Data on films that contain cobalt: work function and mean nearest-neighbour distance

This table collects the calculated work function and mean nearest-neighbour distance of 8 films that contain cobalt. All values come from PBEsol calculations carried out in VASP.

\begin{tabular}{lrrrr}
\hline
crystal & crystal structure & film & work function (eV) & mean nearest-neighbour distance (Å) \\
\hline
Co2NiPt3(100) & C2/m & 13.1 Å & 5.48 & 2.5551 \\
Al6Co2RhRu3(100) & P2/m & 18.6 Å & 4.85 & 2.5044 \\
CoPd(10-10) & – & 9 Å, Co at the surface & 5.02 & 2.5012 \\
Co2Cu(001) & – & 10 Å, Cu at the surface & 4.71 & 2.4317 \\
CoNi2(0001) & – & 12 Å, Ni at the surface & 5.01 & 2.4252 \\
Co3Ni(110) & P4/mmm & 6.9 Å & 4.81 & 2.3836 \\
AlCo(11-20) & WC type & 6.8 Å & 4.26 & 2.3765 \\
CoNiRu(11-20) & P3m1 & 3.8 Å & 4.52 & 2.3508 \\
\hline
\end{tabular}

On the whole, a larger mean nearest-neighbour distance goes with a larger work function. The tendency does not hold for Al6Co2RhRu3(100) and CoPd(10-10). Here the crystal with the larger mean nearest-neighbour distance, Al6Co2RhRu3(100) (2.5044 Å against 2.5012 Å), has the smaller work function (4.85 eV against 5.02 eV). The mean nearest-neighbour distance ranges from 2.3508 Å for CoNiRu(11-20) to 2.5551 Å for Co2NiPt3(100).